Each of the 10 crystals that contain gallium below was calculated with r2SCAN in VASP 6.6.1, and the table gives the resulting volume per atom and minimum direct gap.

| crystal | volume per atom (Å³) | minimum direct gap (eV) |
|---|---|---|
| Al2GaInO6 (R3) | 9.78 | 4.2 |
| Sc3Al2GaN6 (Pmm2) | 10.13 | 1.3 |
| GaInO3 (P6_3/mmc) | 11.58 | 2.4 |
| Mg2Sc3GaO8 (R-3m) | 11.60 | 4.4 |
| ScGa3N4 (Pm) | 12.18 | 2.6 |
| Al2GaAs3 (Imm2) | 22.84 | 2.0 |
| AlGa2In2As5 (Cm) | 24.93 | 0.7 |
| Ga2Se3 (Imm2) | 25.27 | 1.2 |
| Ga2TeSe (Ima2) | 26.57 | 0.4 |
| Al2GaSb2As (P3m1) | 27.02 | 0.6 |

The volume per atom and the minimum direct gap tend to run against each other. A larger volume per atom usually comes with a smaller minimum direct gap. This does not hold for ScGa3N4 against Sc3Al2GaN6. With 12.18 Å³ its volume per atom is larger than the 10.13 Å³ of Sc3Al2GaN6, but its minimum direct gap is larger: 2.6 eV compared with 1.3 eV. No crystal here has a volume per atom above that of Al2GaSb2As, which is 27.02 Å³, and none has one below that of Al2GaInO6, which is 9.78 Å³.